What follows is a table of 9 crystals that contain gallium with their density, bulk modulus and Debye temperature, each value calculated with SevenNet-l3i5 in SevenNet.

```
crystal,structure,density (g/cm³),bulk modulus (GPa),elastic Debye temperature (K)
Li2AlGaO4,Pc,3.3,88,576.20
AlGa2Sb3,I-4m2,4.9,32,198.66
AlGa2In5Sb5P3,Pm,5.0,44,211.92
MgGaInO4,Imma,5.4,143,491.61
AlGaCu2O4,Imm2,5.5,159,506.57
MgGa4CdO8,F-43m,5.6,160,475.67
GaCdBiTe,R3m,6.2,35,142.38
Ga3AlN4,C2/m,6.4,222,607.80
Mn2CrGaN,P4/mmm,7.5,188,522.88
```

The Debye temperature and the bulk modulus broadly go together here, so that a higher Debye temperature usually comes with a higher bulk modulus. An example that does not follow the pattern is Li2AlGaO4, whose Debye temperature of 576.20 K exceeds the 475.67 K of MgGa4CdO8, while the bulk modulus of Li2AlGaO4 (88 GPa) is lower than that of MgGa4CdO8 (160 GPa).

If you separate out the 4 crystals that contain oxygen, their mean Debye temperature is 512.51 K, against 336.73 K for the remaining ones. The highest Debye temperature belongs to Ga3AlN4 and the lowest Debye temperature belongs to GaCdBiTe, with values of 607.80 K and 142.38 K.